Here are the ionisation energy, band gap and electron affinity for 8 films that contain iodine. All values were calculated with LDA, using GPAW 26.7.0. The relaxation of the structures was done separately, with r2SCAN, before these calculations.

| crystal | crystal structure | film | ionisation energy (eV) | band gap (eV) | electron affinity (eV) |
|---|---|---|---|---|---|
| CsTlICl(110) | P4mm | 13.7 Å | 5.2 | 2.9 | 2.364 |
| Ca2PI(11-20) | R-3m | 8.6 Å | 4.1 | 1.4 | 2.722 |
| TlI(110) | CsCl type | 14.9 Å | 5.7 | 1.6 | 4.141 |
| Cs2PdI6(100) | I4/mmm | 17.7 Å | 6.1 | 0.5 | 5.593 |
| BiSeI(010) | Pnma | 6.3 Å | 5.8 | 1.3 | 4.448 |
| InI(100) | Cmcm | 7.1 Å | 5.4 | 1.7 | 3.634 |
| CuI(110) | zinc blende | 19.0 Å | 4.9 | 1.3 | 3.625 |
| Cs2TeI6(111) | Fm-3m | 6.7 Å | 6.0 | 1.6 | 4.368 |

Of all the crystals here, Cs2PdI6(100) has the highest ionisation energy (6.1 eV), while Ca2PI(11-20) has the lowest (4.1 eV). On the whole, the electron affinity tends to be larger where the ionisation energy is higher. Compare CsTlICl(110) and Ca2PI(11-20): the ionisation energy is higher for CsTlICl(110) (5.2 eV, against 4.1 eV), but the electron affinity is smaller (2.364 eV, against 2.722 eV).